Table of formation energy, density and mean nearest-neighbour distance for crystals of space group P-3m1

The formation energy, density and mean nearest-neighbour distance in this table rest on calculations with PBE in GPAW and cover 17 crystals of space group P-3m1. Unlike the other columns, the mean atomic mass follows directly from the formula, not from the calculations.

```
crystal     formation energy (eV/atom)  density (g/cm³)  mean atomic mass (u)  mean nearest-neighbour distance (Å)
SrMg2FeH8                      −0.3765             2.89                 16.68                               1.7784
TiAl4C4                        −0.2509             3.32                 22.65                               2.0200
LuYAl2O6                       −3.2026             5.81                 41.38                               1.9495
AlInCu2O4                      −1.4673             5.65                 41.61                               1.9275
Ti3CrFe4S8                     −0.7644             4.82                 42.22                               2.4267
Sc3Cu2Ru                       −0.4009             5.91                 60.50                               2.7736
Lu2ScZn9                       −0.2129             7.60                 81.94                               2.8951
Li3YBi2                        −0.6954             6.40                 87.95                               2.8834
Ag3Bi2SbS6                     −0.2057             6.59                 87.97                               2.7979
Ge2Sn                           0.0375             5.23                 87.99                               2.5497
RbAgBr2                        −1.0585             4.51                 88.29                               3.0955
Cr5NiTe6                       −0.0507             6.83                 90.36                               2.7930
CuAuGe2                         0.0301             9.35                101.44                               2.5813
ZnSn2Te3                       −0.2223             6.43                114.27                               3.0551
FeAuTe2                         0.0671             9.75                127.00                               2.7066
ZnNiBi2                        −0.0172            10.10                135.51                               2.6900
Cu2Pt3                          0.1421            15.38                142.47                               2.5244
```

The table shows a tendency for the mean atomic mass to be higher when the density is higher. Against the trend, the mean atomic mass of Sc3Cu2Ru is lower than that of RbAgBr2, 60.50 u against 88.29 u, although its density is higher, 5.91 g/cm³ against 4.51 g/cm³. More room per atom makes RbAgBr2 less dense than Sc3Cu2Ru: the volume per atom is 32.492 Å³ for RbAgBr2 and 17.011 Å³ for Sc3Cu2Ru, which more than offsets the heavier atoms of RbAgBr2. Lu2ScZn9 and Ge2Sn also break the tendency. The density of Lu2ScZn9 is higher (7.60 g/cm³ against 5.23 g/cm³), but its mean atomic mass is lower, at 81.94 u against 87.99 u. The lower density of Ge2Sn compared with Lu2ScZn9 comes from the volume per atom, 27.928 Å³ against 17.893 Å³. This outweighs the heavier atoms of Ge2Sn. The density ranges from 2.89 g/cm³ for SrMg2FeH8 to 15.38 g/cm³ for Cu2Pt3. The 4 crystals that contain copper have a mean density of 9.07 g/cm³, the others a mean of 6.18 g/cm³. Volumes from PBE tend to come out slightly larger than measured ones, which makes the densities slightly too low. Whether all of these crystals can be made does not follow from such calculations. Some exist only on paper.